The table below lists the ionisation energy, electron affinity, minimum direct gap and surface energy of 8 films that contain titanium, as calculated with PBE in VASP.

```
crystal,crystal structure,film,ionisation energy (eV),electron affinity (eV),minimum direct gap (eV),surface energy (J/m²)
MgTiO3(11-20),R-3,10.2 Å,6.83,3.95,2.9,1.24
Mg2Ti3O8(100),C2/m,4.9 Å,5.37,2.58,2.8,0.76
MgTi2O5(001),Cmcm,10.1 Å,6.11,3.93,2.6,1.06
Ti2N2O(010),Cmc2_1,6.1 Å,4.81,2.76,2.1,1.31
ZrTiPb2O6(010),Amm2,4.0 Å,4.92,3.41,1.6,0.88
TiSnS4(110),Imma,5.1 Å,6.05,5.17,0.9,0.24
TiSiC2(11-20),R3m,8.0 Å,4.22,3.56,0.8,1.91
TiSi2O6(001),C2/c,5.0 Å,7.26,6.71,0.6,1.75
```

- Of the crystals in the table, TiSi2O6(001) has the largest electron affinity, at 6.71 eV, and Mg2Ti3O8(100) has the smallest, at 2.58 eV.
- A tendency is apparent: where the electron affinity is larger, the ionisation energy is usually higher as well.
- The tendency is not followed by TiSiC2(11-20) and Mg2Ti3O8(100). Here TiSiC2(11-20) has the larger electron affinity, 3.56 eV compared with 2.58 eV, while its ionisation energy of 4.22 eV is lower than the value of 5.37 eV for Mg2Ti3O8(100).